Calculated maximum atomic spin moment, density and mean nearest-neighbour distance of crystals that contain germanium

We list 9 crystals that contain germanium in the table below. Each row shows the maximum atomic spin moment, density and mean nearest-neighbour distance of one crystal. These values were computed with PBEsol in VASP 6.6.1.

```
crystal             max. spin moment of an atom (μB)  density (g/cm³)  mean nearest-neighbour distance (Å)
MnRh2Ge (Heusler)                                3.6           10.277                                2.596
RuGePb2O6 (I4/m)                                 1.3            9.602                                2.057
MnCo2Ge (Heusler)                                3.0            9.024                                2.448
Mn3Fe6Si2Ge (Immm)                               2.5            8.128                                2.382
GdCrGe3 (P6_3/mmc)                               6.7            8.085                                2.559
Co3SiGe (P-6m2)                                  0.8            7.654                                2.255
Ti3Co3SiGe2 (P-6)                                0.0            6.982                                2.397
Cu4SiGeO8 (P3m1)                                 0.6            5.441                                1.809
V4GeSnC4 (Imm2)                                  1.3            5.329                                2.005
```

No crystal in the table has a maximum atomic spin moment above that of GdCrGe3, which is 6.7 μB. None has a maximum atomic spin moment below that of Ti3Co3SiGe2, which is 0.0 μB. Crystals with a larger maximum atomic spin moment mostly have a larger mean nearest-neighbour distance as well. V4GeSnC4 and Ti3Co3SiGe2 form an exception. V4GeSnC4 has the larger maximum atomic spin moment of the two, with 1.3 μB against 0.0 μB. Its mean nearest-neighbour distance, however, is smaller, with 2.005 Å against 2.397 Å. Of the crystals in the table, 4 contain silicon. For these, the maximum atomic spin moment averages 1.0 μB. For the rest, it averages 3.2 μB.